We calculated the densities of states near the Fermi level of 14 crystals of three elements with MS-PBEl, using VASP. The results are collected in the table. The calculations used structures that had first been relaxed with r2SCAN. The mean atomic mass is given by the formula of each crystal and was not computed.

```
crystal           DOS within 0.2 eV of the Fermi level (states/eV per atom)  mean atomic mass (u)
NbSi3C4 (P3m1)                                                         0.31                  28.2
TiVN2 (R-3m)                                                           0.52                  31.7
Ti3MoN4 (Pmmm)                                                         0.49                  36.9
ScWO4 (Cmmm)                                                           0.31                  48.8
LaCuO3 (R-3c)                                                          0.25                  50.1
NiPdSi2 (Pmn2_1)                                                       0.29                  55.3
V2W3N5 (P-6m2)                                                         0.42                  72.3
NiPtSi2 (Pmn2_1)                                                       0.28                  77.5
La2YO2 (I4/mmm)                                                        1.08                  79.7
Zr2W3N5 (P-6m2)                                                        0.27                  80.4
Zr2WSi2 (P4/mbm)                                                       0.32                  84.5
YScSb (P4/nmm)                                                         0.82                  85.2
La2GaIn (P4/mmm)                                                       0.57                 115.6
MgNbPt2 (P4/mmm)                                                       0.38                 126.8
```

In this table, the mean atomic mass and the density of states near the Fermi level show no clear relation. The mean atomic mass hardly differs between Zr2WSi2 (84.5 u) and YScSb (85.2 u), while the density of states near the Fermi level does: 0.32 states/eV per atom for Zr2WSi2, 0.82 states/eV per atom for YScSb.